### Films with (10-10) faces: work function and mean nearest-neighbour distance

Below are 10 films with (10-10) faces with their work function and mean nearest-neighbour distance. The values come from PBEsol calculations in the unnamed code.

```
crystal             crystal structure                     film  work function (eV)  mean nearest-neighbour distance (Å)
MgSc2N(10-10)                P6_3/mmc                    5.5 Å                 3.2                               2.3491
ZrN(10-10)                          –   8 Å, Zr at the surface                 3.4                               2.2229
ThRh2(10-10)                 P6_3/mmc                    8.1 Å                 3.4                               2.6389
Y3Ga3Ni2Pt4(10-10)                  –  11 Å, Ni at the surface                 3.5                               2.5842
MnFe2(10-10)                    P-3m1                   10.2 Å                 4.2                               2.3473
ZnGa2Ni(10-10)                  P-3m1                   10.0 Å                 4.2                               2.3575
CuAuSn2(10-10)                      –   7 Å, Sn at the surface                 4.3                               2.6343
Rh7Sn2Pb5(10-10)                    –  11 Å, Sn at the surface                 4.3                               2.6921
Ag2Au7(10-10)                   P-31m                    8.6 Å                 4.8                               2.7959
GaCuO2(10-10)                    R-3m                    4.3 Å                 5.5                               1.8299
```

The extremes of mean nearest-neighbour distance are Ag2Au7(10-10) with 2.7959 Å and GaCuO2(10-10) with 1.8299 Å. In this table the work function and the mean nearest-neighbour distance show no clear relation.